Calculations with MACE-MPA-0 in MACE 0.3.16 were carried out for 14 crystals of space group Cm. The resulting density and mean nearest-neighbour distance are summarized in the table.

| crystal | density (g/cm³) | mean nearest-neighbour distance (Å) |
|---|---|---|
| Al3Ga3AsN5 | 4.7 | 1.9797 |
| Y3AlN4 | 4.5 | 2.1029 |
| ZrSn2Pb3O9 | 8.2 | 2.1312 |
| Ga2AsN | 5.5 | 2.1414 |
| ScBiO3 | 7.0 | 2.1446 |
| Y2Sc2InN5 | 5.7 | 2.2990 |
| Ni7PtSiGe7 | 8.5 | 2.3636 |
| Si9Ge | 2.6 | 2.3693 |
| SiGe | 3.8 | 2.3934 |
| Si5Ge3Sn2 | 4.2 | 2.4411 |
| Si5GeSn2 | 3.9 | 2.4579 |
| Al5Ni2Pt2Ir | 9.3 | 2.5106 |
| In4SbAs3 | 5.3 | 2.7027 |
| InGe2SbTe5 | 5.8 | 2.8164 |

The density and the mean nearest-neighbour distance do not appear to be related in any systematic way here. The mean nearest-neighbour distance of Y2Sc2InN5 is 2.2990 Å, that of InGe2SbTe5 is 2.8164 Å, although their densities are close, at 5.7 g/cm³ and 5.8 g/cm³.